### Calculated effective electron mass, mean nearest-neighbour distance, band gap and density of crystals that contain boron

Calculated values of effective electron mass, mean nearest-neighbour distance, band gap and density for 11 crystals that contain boron follow. Method: LDA. Program: CP2K.

<table>
<tr><th>crystal</th><th>structure</th><th>electron mass (mₑ)</th><th>mean nearest-neighbour distance (Å)</th><th>band gap (eV)</th><th>density (g/cm³)</th></tr>
<tr><td>GaB2PN2</td><td>P3m1</td><td>0.403</td><td>1.641</td><td>0.72</td><td>4.38</td></tr>
<tr><td>Sc3InB2N6</td><td>C2</td><td>0.432</td><td>1.720</td><td>0.66</td><td>4.08</td></tr>
<tr><td>ScBS3</td><td>R-3c</td><td>0.735</td><td>1.952</td><td>1.12</td><td>2.78</td></tr>
<tr><td>B4SbP3</td><td>P-43m</td><td>0.307</td><td>2.002</td><td>0.95</td><td>4.22</td></tr>
<tr><td>GaB2P3</td><td>Imm2</td><td>0.316</td><td>2.013</td><td>0.36</td><td>3.72</td></tr>
<tr><td>AlBN2</td><td>Pmc2_1</td><td>0.676</td><td>1.644</td><td>4.10</td><td>3.49</td></tr>
<tr><td>Na3BS3</td><td>C2/c</td><td>1.362</td><td>2.226</td><td>2.32</td><td>2.17</td></tr>
<tr><td>B4P3N</td><td>P-43m</td><td>0.431</td><td>1.771</td><td>0.59</td><td>3.17</td></tr>
<tr><td>AlBN2</td><td>R3m</td><td>0.411</td><td>1.630</td><td>3.12</td><td>3.44</td></tr>
<tr><td>AlB5N6</td><td>P-62m</td><td>0.926</td><td>1.476</td><td>3.72</td><td>2.46</td></tr>
<tr><td>AlB2N3</td><td>I-4m2</td><td>0.424</td><td>1.632</td><td>3.15</td><td>3.54</td></tr>
</table>

A larger effective electron mass tends to go with a lower density. Sc3InB2N6 and AlBN2 (R3m) run against the tendency. Sc3InB2N6 has the larger effective electron mass, 0.432 mₑ against 0.411 mₑ, yet the higher density, 4.08 g/cm³ against 3.44 g/cm³. Another exception concerns AlBN2 (Pmc2_1), whose effective electron mass of 0.676 mₑ is larger than the 0.431 mₑ of B4P3N, but whose density of 3.49 g/cm³ is higher than the 3.17 g/cm³ of B4P3N. The 4 crystals that contain phosphorus have a mean effective electron mass of 0.364 mₑ, the others one of 0.709 mₑ. The largest effective electron mass belongs to Na3BS3 (1.362 mₑ), the smallest effective electron mass to B4SbP3 (0.307 mₑ).